## Results for carbon vacancies: maximum shift of a host atom, density of states near the Fermi level and defect formation energy

Using GPAW 26.7.0 and PBEsol, we obtained the maximum shift of a host atom, density of states near the Fermi level and defect formation energy of 17 carbon vacancies, listed in the table that follows.

```
crystal    crystal structure                                               defect  max. shift of a host atom (Å)  DOS within 0.4 eV of the Fermi level (states/eV per atom)  defect formation energy (eV)
YB2C2                 P4/mbm                          C vacancy, cell of 39 atoms                          0.512                                                        0.2                         3.331
Ge2PbC3                 P3m1            C vacancy (site 2 of 3), cell of 23 atoms                          0.164                                                        0.2                        −2.458
Si4GeSnC4               P3m1            C vacancy (site 3 of 4), cell of 29 atoms                          0.834                                                        0.2                         2.656
Ge3C                    P3m1                          C vacancy, cell of 35 atoms                          1.505                                                        0.2                        −1.003
Si5C                   P-6m2                          C vacancy, cell of 35 atoms                          1.533                                                        0.2                         0.492
TaNbC                   P3m1                          C vacancy, cell of 26 atoms                          0.048                                                        0.5                         3.016
NbC                rock salt                          C vacancy, cell of 31 atoms                          0.108                                                        0.4                        −1.052
MoSiC2                P6_3mc  C vacancy (next to 3 Mo and 1 Si), cell of 31 atoms                          0.436                                                        0.5                         0.393
CrMoC2              P6_3/mmc                          C vacancy, cell of 31 atoms                          0.089                                                        0.4                         1.254
MoSi3C4                 P3m1            C vacancy (site 3 of 4), cell of 31 atoms                          0.418                                                        0.4                         1.377
SiGe2C                    Cm            C vacancy (site 1 of 2), cell of 31 atoms                          0.276                                                        0.2                         0.449
TaSi3C4                 P3m1            C vacancy (site 1 of 4), cell of 31 atoms                          0.204                                                        0.2                         0.512
Si2GeC                  P3m1            C vacancy (site 1 of 3), cell of 35 atoms                          1.369                                                        0.2                         0.697
Hf5NbC6                P-3m1            C vacancy (site 1 of 3), cell of 47 atoms                          0.071                                                        0.2                         1.525
TiC                rock salt                          C vacancy, cell of 31 atoms                          0.078                                                        0.2                        −0.993
NbSi3C4                 P3m1            C vacancy (site 2 of 4), cell of 31 atoms                          0.361                                                        0.3                         1.706
YCI                        –                   C vacancy, sheet, cell of 23 atoms                          0.635                                                        0.2                         0.384
```

At the top end of the defect formation energy values sits the C vacancy in YB2C2 with 3.331 eV. At the bottom end is the C vacancy in Ge2PbC3 with −2.458 eV. Comparing the density of states near the Fermi level with the defect formation energy, no clear trend emerges across these crystals.

The energies below are for neutral defects, where atoms are exchanged with the pure elements.